Calculated density of states near the Fermi level and work function of films with (0001) faces

Calculated values of the density of states near the Fermi level and work function are presented for 14 films with (0001) faces. The calculations were carried out with CP2K 2026.2 at the LDA level. Prior to these calculations, all structures were relaxed using PBEsol.

```
crystal	crystal structure	film	DOS within 0.2 eV of the Fermi level (states/eV per atom)	work function (eV)
V2O3(0001)	R-3c	4.7 Å	0.78	3.3
La(0001)	P6_3/mmc	8.8 Å	1.76	3.4
SnPb3(0001)	–	11 Å, Pb at the surface	0.53	4.3
CrSn2(0001)	P6_422	9.9 Å	0.79	4.4
Mn3Sn(0001)	P6_3/mmc	8.5 Å	1.12	4.4
AlMoSi(0001)	P3_212	8.8 Å	0.66	4.4
Ti3Sn(0001)	P6_3/mmc	4.7 Å	1.95	4.5
Ge3Sn2Pb3(0001)	–	11 Å, Ge at the surface	0.51	4.5
Zr(0001)	hcp	15.4 Å	1.29	4.6
Cu3Sn2Pb3(0001)	–	11 Å, Cu at the surface	0.51	4.7
VSi2(0001)	P6_222	4.2 Å	0.80	4.7
Co3Si(0001)	P6_3/mmc	3.9 Å	1.21	4.9
InCu3O2(0001)	R-3m	9.7 Å	0.06	5.0
MgNi4S6(0001)	R-3	16.0 Å	0.68	5.2
```

Across the table, the density of states near the Fermi level spans from 0.06 states/eV per atom in InCu3O2(0001) up to 1.95 states/eV per atom in Ti3Sn(0001). The work function and the density of states near the Fermi level do not appear to be related in any systematic way here. Among the 3 crystals that contain lead, the mean density of states near the Fermi level is 0.52 states/eV per atom. The remaining crystals have a mean of 1.01 states/eV per atom.